### Computed values of work function, density of states near the Fermi level and surface energy for films with (110) faces that contain silicon

Listed below are 8 films with (110) faces that contain silicon with their work function, density of states near the Fermi level and surface energy. The values were calculated in VASP at the PBEsol level.

| crystal | crystal structure | film | work function (eV) | DOS within 0.2 eV of the Fermi level (states/eV per atom) | surface energy (J/m²) |
|---|---|---|---|---|---|
| CoSi2(110) | fluorite | 11.3 Å | 4.94 | 0.46 | 1.973 |
| NiSiGe(110) | half-Heusler | 5.9 Å | 4.88 | 0.54 | 1.227 |
| CoRuSi4(110) | C2/m | 7.1 Å | 4.81 | 0.47 | 2.023 |
| NiRuSi2(110) | P4/mmm | 6.2 Å | 4.80 | 0.52 | 1.313 |
| Si(110) | I4_1/amd | 21.9 Å | 4.80 | 0.39 | 1.339 |
| TiVSi4(110) | F222 | 8.1 Å | 4.20 | 0.65 | 2.626 |
| TiSiGe(110) | F222 | 8.4 Å | 4.07 | 0.57 | 2.135 |
| ZrSi(110) | Cmcm | 7.0 Å | 2.86 | 0.85 | 2.641 |

In most cases, a larger work function went with a lower density of states near the Fermi level. The tendency did not hold for NiSiGe(110) and Si(110). NiSiGe(110) had a work function of 4.88 eV and a density of states near the Fermi level of 0.54 states/eV per atom, while Si(110) had 4.80 eV and 0.39 states/eV per atom, so the larger work function came with the higher density of states near the Fermi level.